Each row is one of 10 silicon vacancies. The columns hold the defect formation energy, outward shift of the neighbours and maximum shift of a host atom. We calculated them in Quantum ESPRESSO 7.5 with PBE.

```
crystal    crystal structure                                                                  defect  defect formation energy (eV)  mean outward shift of neighbours (Å)  max. shift of a host atom (Å)
W2MoSi6                 C222               Si vacancy (next to 3 Mo, 5 Si and 2 W), cell of 35 atoms                          0.99                                 -0.06                            0.2
Co3NiSi4                  R3              Si vacancy (next to 6 Co, 1 Ni and 6 Si), cell of 31 atoms                          1.31                                 -0.02                            0.1
CaAl2Si2               P-3m1    Si vacancy, +1% biaxial strain in the (0001) plane, cell of 29 atoms                          1.78                                 -0.07                            0.2
W3Si5Ge                   Cm                              Si vacancy (site 2 of 5), cell of 26 atoms                          2.45                                 -0.03                            0.1
Mo3Si                  Pm-3n                                            Si vacancy, cell of 31 atoms                          3.45                                 -0.03                            0.0
SiC                     P3m1                              Si vacancy (site 1 of 3), cell of 23 atoms                          4.15                                  0.27                            0.3
HfNiSi                 I-4m2  Si vacancy, −0.75% biaxial strain in the (001) plane, cell of 23 atoms                          4.19                                  0.09                            0.1
V3Si                   Pm-3n                                            Si vacancy, cell of 31 atoms                          4.91                                  0.04                            0.0
V6SiGe                  Pm-3                                            Si vacancy, cell of 31 atoms                          5.02                                  0.05                            0.1
HfTiSi2O8              I-4m2                              Si vacancy (site 1 of 2), cell of 35 atoms                         13.50                                  0.22                            0.6
```

Of all crystals here, the Si vacancy in SiC has the largest outward shift of the neighbours: 0.27 Å. The Si vacancy in CaAl2Si2 has the smallest outward shift of the neighbours: -0.07 Å. Compare the defect formation energy with the outward shift of the neighbours. On the whole, a higher defect formation energy comes with a larger outward shift of the neighbours. Compare the Si vacancy in V6SiGe with the Si vacancy in SiC. The defect formation energy is 5.02 eV for the Si vacancy in V6SiGe and 4.15 eV for the Si vacancy in SiC. By the tendency, you would expect the opposite of what we find: the outward shift of the neighbours of the Si vacancy in V6SiGe is smaller, 0.05 Å against 0.27 Å. The Si vacancy in SiC (4.15 eV) and the Si vacancy in HfNiSi (4.19 eV) are nearly level in the defect formation energy. In the outward shift of the neighbours they are clearly apart, at 0.27 Å and 0.09 Å. A note on the defects: they carry no charge, and their energies assume atoms are exchanged with the pure elements.